# Computed values of density, density of states near the Fermi level and mean nearest-neighbour distance: crystals that contain indium

This table contains calculated density, density of states near the Fermi level and mean nearest-neighbour distance for 15 crystals that contain indium. Method: PBEsol. Program: VASP 6.6.1.

```
crystal              density (g/cm³)  DOS within 0.2 eV of the Fermi level (states/eV per atom)  mean nearest-neighbour distance (Å)
AlGa2InSbAs3 (Pmm2)            5.129                                                      0.015                                2.508
Al2InAs2N (Imm2)               4.698                                                      0.065                                2.256
InBi (zinc blende)             7.078                                                      0.101                                2.911
GaIn2As2N (P3m1)               5.888                                                      0.109                                2.291
Zr2GaInN4 (Cmmm)               7.433                                                      0.255                                2.235
In3Sb2N (P3m1)                 6.046                                                      0.276                                2.495
In3Au3P2N2 (P4mm)              9.098                                                      0.307                                2.316
InAg2IN2 (I-4m2)               7.797                                                      0.320                                2.343
In3AuP4 (Pmmm)                 6.804                                                      0.365                                2.711
In3Cu (P6_3/mmc)               7.748                                                      0.379                                2.831
InNiCuAg (Pmmm)                9.864                                                      0.426                                2.663
In3Sn2 (Fmmm)                  7.443                                                      0.508                                3.242
In2Ni3Ag3 (Pm)                10.082                                                      0.522                                2.659
In2AuSb3 (P-3m1)               8.438                                                      0.539                                2.886
InSb (rock salt)               7.140                                                      0.623                                3.019
```

Across the table, the density ranges from 4.698 g/cm³ for Al2InAs2N to 10.082 g/cm³ for In2Ni3Ag3. A higher density mostly goes with a higher density of states near the Fermi level in this set. The tendency does not hold in every case. Compare In3Au3P2N2 and InSb: the former has the higher density (9.098 g/cm³ against 7.140 g/cm³), but its density of states near the Fermi level is lower (0.307 states/eV per atom against 0.623 states/eV per atom). Splitting the table into the 3 crystals that contain arsenic and the rest gives a mean density of 5.238 g/cm³ for the first group and 7.914 g/cm³ for the second.